## On the formation energy and mean nearest-neighbour distance of crystals that contain zinc

Calculated values of the formation energy and mean nearest-neighbour distance are given below for 8 crystals that contain zinc. They were obtained with SevenNet-l3i5, using SevenNet. The mean atomic mass given in the table is not a result of the calculations but follows directly from the formula. The calculations do not establish that every one of these crystals can be made, and a number of them exist only on paper.

<table>
<tr><th>crystal</th><th>structure</th><th>formation energy (eV/atom)</th><th>mean atomic mass (u)</th><th>mean nearest-neighbour distance (Å)</th></tr>
<tr><td>SrNdTaZnO6</td><td>F-43m</td><td>-2.67</td><td>57</td><td>2.16</td></tr>
<tr><td>ZrZn2GeO6</td><td>R3</td><td>-2.00</td><td>39</td><td>1.96</td></tr>
<tr><td>BaZnSeO</td><td>Pm</td><td>-1.64</td><td>74</td><td>2.28</td></tr>
<tr><td>ZnO</td><td>P6_3mc</td><td>-1.44</td><td>41</td><td>2.00</td></tr>
<tr><td>ZnHgO2</td><td>Cmmm</td><td>-0.78</td><td>74</td><td>2.07</td></tr>
<tr><td>BaZn2As2</td><td>I4/mmm</td><td>-0.67</td><td>84</td><td>2.78</td></tr>
<tr><td>MgZn3Se4</td><td>Pm-3m</td><td>-0.61</td><td>67</td><td>2.71</td></tr>
<tr><td>MgZnHg2Te4</td><td>I-4</td><td>-0.42</td><td>125</td><td>2.75</td></tr>
</table>

Crystals with a higher mean atomic mass tend to have a larger mean nearest-neighbour distance as well. An exception is provided by ZnHgO2 and MgZn3Se4. The mean atomic mass is higher for ZnHgO2, at 74 u compared with 67 u, yet the mean nearest-neighbour distance of ZnHgO2 is smaller, at 2.07 Å compared with 2.71 Å. The mean nearest-neighbour distance ranges from 1.96 Å for ZrZn2GeO6 to 2.78 Å for BaZn2As2.